Computed density, elastic constant C12 and Poisson's ratio across crystals of space group P4/mmm

For this table we calculated the density, elastic constant C12 and Poisson's ratio of 8 crystals of space group P4/mmm, using MACE-MPA-0 as implemented in MACE.

\begin{tabular}{lrrr}
\hline
crystal & density (g/cm³) & C12 (GPa) & Poisson's ratio \\
\hline
Mg2SnPBr3 & 4.0 & 19.63 & 0.2696 \\
RbHf2InO6 & 7.1 & 74.38 & 0.2696 \\
InCu6Sn & 8.9 & 92.91 & 0.3419 \\
BaHf2SnO6 & 8.1 & 99.69 & 0.2999 \\
ZrTiCu2 & 6.9 & 105.82 & 0.3804 \\
TiIr2W & 17.2 & 127.31 & 0.3277 \\
TiCo2W & 11.1 & 139.04 & 0.3302 \\
ZrNbN2 & 7.6 & 290.23 & 0.3537 \\
\hline
\end{tabular}

Looking at elastic constant C12 and Poisson's ratio side by side, most crystals with a higher elastic constant C12 also show a higher Poisson's ratio. An example that goes the other way: the elastic constant C12 of TiIr2W (127.31 GPa) is higher than that of InCu6Sn (92.91 GPa), and still TiIr2W has a lower Poisson's ratio, 0.3277 compared with 0.3419.